**Computed maximum atomic spin moments across crystals of three elements**

Below are the maximum atomic spin moments for 6 crystals of three elements, calculated with r2SCAN as implemented in VASP. These calculations start from structures that had already been relaxed with PBE+U. The mean atomic mass column comes straight from the chemical formula rather than from the calculations.

```
crystal    structure  max. spin moment of an atom (μB)  mean atomic mass (u)
AlCo2O4         Imma                               2.6                    30
Fe9Co3O16      P-4m2                               4.0                    33
RbCr3F10        Pmma                               2.9                    31
MnBi4O8       P6_3mc                               4.3                    78
Fe2As3O10     P2_1/m                               4.0                    33
Cs2Fe2O3       I2_13                               3.5                    61
```

MnBi4O8 has the largest maximum atomic spin moment in the table at 4.3 μB, while AlCo2O4 has the smallest at 2.6 μB. On the whole, a higher mean atomic mass goes along with a larger maximum atomic spin moment in this set. One pair that goes against the trend is Cs2Fe2O3 and Fe9Co3O16. The mean atomic mass is 61 u for Cs2Fe2O3 and 33 u for Fe9Co3O16, while the maximum atomic spin moment is 3.5 μB and 4.0 μB, so the maximum atomic spin moment of Cs2Fe2O3 is smaller despite its higher mean atomic mass.